Calculations with r2SCAN in GPAW give the band gaps of the 7 crystals of space group I4/mcm shown in the table. All structures had been relaxed with PBE before these calculations were made. The mean atomic mass follows from the formula alone and is not computed.

| crystal | band gap (eV) | mean atomic mass (u) |
|---|---|---|
| SrHfO3 | 4.606 | 62.82 |
| BaZrO3 | 3.717 | 55.31 |
| InS | 0.495 | 73.44 |
| InSe | 0.281 | 96.90 |
| InTe | 0.186 | 121.21 |
| Hf2Ga | 0.000 | 142.23 |
| Ta2Si | 0.000 | 129.99 |

A larger band gap mostly goes with a lower mean atomic mass in this table. The trend does not hold for every pair. SrHfO3 has the larger band gap (4.606 eV against 3.717 eV), yet its mean atomic mass is higher than that of BaZrO3 (62.82 u against 55.31 u). The series InS 0.495 eV, InSe 0.281 eV, InTe 0.186 eV varies only one element down a group of the periodic table. The band gap falls at every step.